### Crystals that contain silicon and their electron mean free path at 300 K, c-axis product of resistivity and mean free path, c-axis phonon-limited resistivity at 300 K and Drude plasma energy

The electron mean free path at 300 K, c-axis product of resistivity and mean free path, c-axis phonon-limited resistivity at 300 K and Drude plasma energy shown here for 8 crystals that contain silicon were not measured but calculated, with r2SCAN as implemented in the unnamed plane-wave code.

| crystal | electron mean free path at 300 K (nm) | c-axis product of resistivity and mean free path (×10⁻¹⁶ Ω m²) | c-axis phonon-limited resistivity at 300 K (μΩ cm) | Drude plasma energy (eV) |
|---|---|---|---|---|
| ScTiSi (P4/nmm) | 5 | 41.9 | 85.3 | 2.652 |
| BaSi2 (CdI2 type) | 9 | 33.4 | 49.3 | 3.468 |
| TiVSi (P4/nmm) | 4 | 19.5 | 57.4 | 3.956 |
| W2SiB (P-6m2) | 3 | 8.4 | 30.7 | 4.686 |
| Pt2SiGe (P4mm) | 20 | 21.6 | 10.1 | 4.703 |
| Ti2SiN (R3m) | 12 | 79.8 | 60.9 | 4.812 |
| Nb2Si (CdI2 type) | 8 | 16.0 | 23.5 | 5.141 |
| HfNi2Si2 (I4/mmm) | 9 | 7.1 | 8.4 | 5.502 |

A tendency was apparent for the c-axis phonon-limited resistivity at 300 K to be lower in crystals whose Drude plasma energy was higher. An exception to this tendency was Ti2SiN: its Drude plasma energy was higher than that of BaSi2 (4.812 eV against 3.468 eV), yet its c-axis phonon-limited resistivity at 300 K was higher (60.9 μΩ cm against 49.3 μΩ cm).